Listed here are 6 crystals with the cubic perovskite structure together with their lattice parameter a, maximum zone-centre phonon frequency without LO shift and density, which were computed with optB88-vdW using SIESTA.

```json
[
  {"crystal": "KPbCl3", "a (Å)": 5.671, "max. phonon at Γ, no LO shift (cm⁻¹)": 176, "density (g/cm³)": 3.2},
  {"crystal": "RbHgBr3", "a (Å)": 5.584, "max. phonon at Γ, no LO shift (cm⁻¹)": 167, "density (g/cm³)": 5.0},
  {"crystal": "KHgCl3", "a (Å)": 5.326, "max. phonon at Γ, no LO shift (cm⁻¹)": 247, "density (g/cm³)": 3.8},
  {"crystal": "TaPbO3", "a (Å)": 4.077, "max. phonon at Γ, no LO shift (cm⁻¹)": 542, "density (g/cm³)": 10.7},
  {"crystal": "BaLiF3", "a (Å)": 4.016, "max. phonon at Γ, no LO shift (cm⁻¹)": 370, "density (g/cm³)": 5.2},
  {"crystal": "YAlO3", "a (Å)": 3.718, "max. phonon at Γ, no LO shift (cm⁻¹)": 778, "density (g/cm³)": 5.3}
]
```

At one end of the range stands YAlO3, whose maximum zone-centre phonon frequency without LO shift of 778 cm⁻¹ is the highest in the table, and at the other end RbHgBr3, with 167 cm⁻¹. In general, a larger lattice parameter a goes along with a lower maximum zone-centre phonon frequency without LO shift in this set. This is not without exceptions. KPbCl3, whose lattice parameter a of 5.671 Å is larger than that of RbHgBr3 (5.584 Å), has a maximum zone-centre phonon frequency without LO shift of 176 cm⁻¹, which is higher than the 167 cm⁻¹ of RbHgBr3.